# Electron affinity, minimum direct gap, mean nearest-neighbour distance and surface energy in a set of films that contain sodium

For 6 films that contain sodium, the electron affinity, minimum direct gap, mean nearest-neighbour distance and surface energy were calculated with PBE, using GPAW, and are listed in the table.

| crystal | crystal structure | film | electron affinity (eV) | minimum direct gap (eV) | mean nearest-neighbour distance (Å) | surface energy (J/m²) |
|---|---|---|---|---|---|---|
| NaAlO2(010) | Pna2_1 | 7.1 Å | 2.697 | 3.0 | 1.868 | 1.358 |
| NaCl(110) | rock salt | 10.1 Å | 1.980 | 4.3 | 2.766 | 0.319 |
| Na2SO4(001) | Fddd | 6.2 Å | 2.384 | 4.6 | 1.742 | 0.289 |
| Na3I2Cl(11-20) | P-3m1 | 8.8 Å | 2.411 | 3.4 | 2.919 | 0.176 |
| Na3BrCl2(11-20) | P-6m2 | 4.0 Å | 2.192 | 4.9 | 2.670 | 0.146 |
| Na2ClF(110) | P4/mmm | 5.3 Å | 1.813 | 5.1 | 2.436 | 0.079 |

In most cases, a crystal whose surface energy is higher has a smaller minimum direct gap. Compare NaCl(110) with Na3I2Cl(11-20): the surface energy is 0.319 J/m² for NaCl(110) and 0.176 J/m² for Na3I2Cl(11-20), so NaCl(110) has the higher surface energy. Its minimum direct gap, however, is larger, 4.3 eV against 3.4 eV.